Calculated volume per atom and Debye temperature are given for 14 crystals that contain indium. The calculations were done with PET-OMat-S in UPET.

<table>
<tr><th>crystal</th><th>volume per atom (Å³)</th><th>elastic Debye temperature (K)</th></tr>
<tr><td>InCo3O6 (R3)</td><td>9.690</td><td>598</td></tr>
<tr><td>YAl2InN4 (Pm)</td><td>13.442</td><td>510</td></tr>
<tr><td>AlGa2In3N6 (P31m)</td><td>13.685</td><td>495</td></tr>
<tr><td>Mn6GaInC2 (Fm-3m)</td><td>11.548</td><td>433</td></tr>
<tr><td>Ga2InP3 (P3m1)</td><td>22.696</td><td>359</td></tr>
<tr><td>CrAlInCu (P4mm)</td><td>15.398</td><td>351</td></tr>
<tr><td>Al3GaIn4As4P4 (P1)</td><td>24.861</td><td>321</td></tr>
<tr><td>Mg3Zn3In4N8 (C2)</td><td>14.226</td><td>309</td></tr>
<tr><td>Zn2In2Se3S (P4/mmm)</td><td>21.926</td><td>256</td></tr>
<tr><td>AlInTlAs3 (Cm)</td><td>28.104</td><td>236</td></tr>
<tr><td>In2NiCu2Ag3 (Amm2)</td><td>16.420</td><td>224</td></tr>
<tr><td>CaLaIn2 (I4/mmm)</td><td>30.004</td><td>210</td></tr>
<tr><td>AlIn4SbAs5P (Cm)</td><td>28.787</td><td>192</td></tr>
<tr><td>InPt (CsCl type)</td><td>18.276</td><td>176</td></tr>
</table>

On the whole, the volume per atom is smaller in crystals whose Debye temperature is higher. The trend is not without exceptions. Al3GaIn4As4P4 is an exception. Its Debye temperature is higher than that of In2NiCu2Ag3 (321 K against 224 K). Yet its volume per atom, 24.861 Å³, is larger than that of In2NiCu2Ag3, 16.420 Å³. The volume per atom ranges from 9.690 Å³ for InCo3O6 to 30.004 Å³ for CaLaIn2. The crystals that contain arsenic number 3. A mean volume per atom of 27.251 Å³ is found for them, against 17.028 Å³ for the rest.